For 18 crystals of space group Cmcm that contain oxygen, the following table gives the volume per atom, density and band gap. All values were calculated with PBEsol, using VASP 6.6.1.

```
crystal   volume per atom (Å³)  density (g/cm³)  band gap (eV)
MgAl2O4                    8.6              3.9           5.08
Al4O5                     10.3              3.4           1.11
CaRhO3                    11.0              5.8           0.00
ZrAl2O5                   11.1              4.2           4.75
Ti3N2O3                   11.3              4.0           1.48
MgAs2O5                   11.8              4.5           0.00
CuSeO4                    11.9              4.8           0.00
MgCrO4                    12.1              3.2           2.31
SrSnO3                    13.2              6.4           2.36
Na2CrO4                   13.7              2.8           2.75
SrZrO3                    13.8              5.5           3.53
Sb2O5                     13.9              5.5           0.48
SrCuO2                    14.1              5.4           0.00
Y2HfO5                    15.2              6.0           4.22
TaVO5                     15.9              4.6           0.96
K2FeO3                    17.7              2.8           0.45
PbSbClO2                  18.4              7.2           1.79
BaCoSeO                   19.7              6.1           0.00
```

Na2CrO4 and Sb2O5 have nearly the same volume per atom (13.7 Å³ and 13.9 Å³), but clearly different band gap (2.75 eV and 0.48 eV). The volume per atom and the band gap of these crystals do not appear to be related in any clear way.